### Exercise: comparing defect formation energy and gap between filled and empty levels across point defects in crystals that contain sulfur

Here are 11 point defects in crystals that contain sulfur together with their defect formation energy and gap between filled and empty levels. These values are calculated, not measured: the method is PBEsol, and the program is VASP 6.6.1.

```json
[
  {"crystal": "Al2H2SO3", "crystal structure": "–", "defect": "O vacancy (site 3 of 3), sheet, cell of 31 atoms", "defect formation energy (eV)": 4.43, "gap between filled and empty levels (eV)": 2.0},
  {"crystal": "Mg8SeS7", "crystal structure": "P3m1", "defect": "S vacancy (site 6 of 7), cell of 47 atoms", "defect formation energy (eV)": 4.21, "gap between filled and empty levels (eV)": 1.9},
  {"crystal": "Mg3Zn3SeS5", "crystal structure": "P3m1", "defect": "Se vacancy, cell of 47 atoms", "defect formation energy (eV)": 3.52, "gap between filled and empty levels (eV)": 1.5},
  {"crystal": "CdZnS2", "crystal structure": "P3m1", "defect": "S vacancy (next to 1 Cd and 3 Zn), cell of 31 atoms", "defect formation energy (eV)": 3.33, "gap between filled and empty levels (eV)": 1.3},
  {"crystal": "Na2S", "crystal structure": "antifluorite", "defect": "S vacancy, cell of 47 atoms", "defect formation energy (eV)": 3.98, "gap between filled and empty levels (eV)": 1.0},
  {"crystal": "ZnCd3Se2S2", "crystal structure": "P3m1", "defect": "S vacancy (next to 1 Cd and 3 Zn), cell of 31 atoms", "defect formation energy (eV)": 2.87, "gap between filled and empty levels (eV)": 1.0},
  {"crystal": "Sb4Te3Se2S", "crystal structure": "–", "defect": "Te-on-Se antisite (6-fold site), sheet, cell of 20 atoms", "defect formation energy (eV)": 0.34, "gap between filled and empty levels (eV)": 0.7},
  {"crystal": "LiNbS2", "crystal structure": "P6_3/mmc", "defect": "S vacancy, cell of 31 atoms", "defect formation energy (eV)": 3.89, "gap between filled and empty levels (eV)": 0.4},
  {"crystal": "Cd4Te2SeS", "crystal structure": "R3m", "defect": "S-on-Se antisite, cell of 32 atoms", "defect formation energy (eV)": -0.02, "gap between filled and empty levels (eV)": 0.0},
  {"crystal": "PdSeS", "crystal structure": "Pca2_1", "defect": "Pd interstitial, cell of 25 atoms", "defect formation energy (eV)": 0.62, "gap between filled and empty levels (eV)": 0.0},
  {"crystal": "GeSeS", "crystal structure": "–", "defect": "Se vacancy, sheet, cell of 35 atoms", "defect formation energy (eV)": 0.03, "gap between filled and empty levels (eV)": 0.0}
]
```

Of all the crystals listed, the O vacancy in Al2H2SO3 has the highest defect formation energy, 4.43 eV, while the S-on-Se antisite in Cd4Te2SeS has the lowest, −0.02 eV. In most rows, the gap between filled and empty levels is larger when the defect formation energy is higher. This is a tendency rather than a strict rule. An exception appears with the S vacancy in LiNbS2 and the S vacancy in ZnCd3Se2S2. Although the S vacancy in LiNbS2 has the higher defect formation energy (3.89 eV against 2.87 eV), its gap between filled and empty levels of 0.4 eV is smaller than the 1.0 eV of the S vacancy in ZnCd3Se2S2. The 7 crystals that contain selenium have a mean defect formation energy of 1.65 eV. For the others, the mean is 3.91 eV.